# Crystals of space group R3m: minimum direct gaps

We ran G0W0@PBEsol calculations in VASP for 10 crystals of space group R3m. The table shows the resulting minimum direct gaps. The relaxed structures come from PBE. The mean atomic mass is not a calculated result. It follows from the formula.

```
crystal	mean atomic mass (u)	minimum direct gap (eV)
LiAlO2	16.5	7.9
CsNbO3	54.8	5.6
GaAlAs2	61.6	1.4
ScTaPd2Si2	82.5	1.6
Zr2Co2SbAs	82.8	1.4
ScTaPd2Ge2	97.3	1.6
Ti2NiPtSn2	97.8	1.2
Zr2NiPtSn2	112.3	1.3
ScTaPd2Sn2	112.7	1.4
ScTaPd2Pb2	142.2	1.0
```

Where the minimum direct gap is larger, the mean atomic mass is usually lower. ScTaPd2Ge2 is an exception. Its minimum direct gap is larger than that of GaAlAs2 (1.6 eV against 1.4 eV), but its mean atomic mass is higher (97.3 u against 61.6 u). Across the table, the minimum direct gap ranges from 1.0 eV for ScTaPd2Pb2 to 7.9 eV for LiAlO2.